Bismuth-doped crystals compared by change in volume per atom, distance to the site's neighbours and substitution energy

For 14 bismuth-doped crystals, the change in volume per atom, distance to the site's neighbours and substitution energy were computed with PET-OMAD-S, using UPET. The results are given in the table.

| crystal | crystal structure | defect | change in volume (%) | mean distance to neighbours (Å) | substitution energy (eV) |
|---|---|---|---|---|---|
| HfSnTe2S2 | Imma | Bi-doped, cell of 24 atoms | 11.583 | 2.78 | 0.696 |
| MoN | WC type | Bi-doped, cell of 36 atoms | 3.384 | 2.39 | 4.711 |
| LiOsO3 | R-3c | Bi-doped, cell of 40 atoms | 3.128 | 2.22 | 0.939 |
| TaNbC2 | P-6m2 | Bi-doped, cell of 32 atoms | 2.819 | 2.33 | 6.556 |
| Si3Ge | R3 | Bi-doped, cell of 24 atoms | 2.807 | 2.67 | 1.326 |
| Si7Ge | Pm | Bi-doped, cell of 32 atoms | 2.031 | 2.64 | 1.364 |
| SnSeS | I4_1md | Bi-doped, cell of 24 atoms | 1.758 | 2.82 | 0.915 |
| Cu2ZnSnS4 | I-42m | Bi-doped, cell of 32 atoms | 1.417 | 2.63 | 1.068 |
| Si2GeSn | P3m1 | Bi-doped, cell of 32 atoms | 1.007 | 2.73 | 0.766 |
| La2SnS5 | Pbam | Bi-doped, cell of 32 atoms | 0.406 | 2.77 | 0.714 |
| ZnHg2Te3 | Cm | Bi-doped, cell of 24 atoms | 0.374 | 2.73 | 1.247 |
| CdPbSe2 | R-3m | Bi-doped, cell of 28 atoms | 0.000 | 2.96 | 0.430 |
| SnPbTeSe | R3m | Bi-doped, cell of 28 atoms | -0.130 | 3.13 | 1.079 |
| Pb2SeS | R-3m | Bi-doped, +1.5% biaxial strain in the (0001) plane, cell of 28 atoms | -0.409 | 2.90 | 0.578 |

The distance to the site's neighbours and the change in volume per atom tend to move in opposite directions here: a larger distance to the site's neighbours usually comes with a smaller change in volume per atom. The trend does not hold for Bi-doped HfSnTe2S2 and Bi-doped Cu2ZnSnS4. The distance to the site's neighbours is 2.78 Å for Bi-doped HfSnTe2S2 and 2.63 Å for Bi-doped Cu2ZnSnS4, while the change in volume per atom is 11.583 % and 1.417 % respectively, so the change in volume per atom of Bi-doped HfSnTe2S2 is larger. Bi-doped SnSeS and Bi-doped ZnHg2Te3 do not follow the tendency either. Although the distance to the site's neighbours of Bi-doped SnSeS is larger (2.82 Å versus 2.73 Å), Bi-doped SnSeS has a change in volume per atom that is larger than that of Bi-doped ZnHg2Te3, 1.758 % versus 0.374 %. The change in volume per atom is largest for Bi-doped HfSnTe2S2 (11.583 %) and smallest for Bi-doped Pb2SeS (-0.409 %).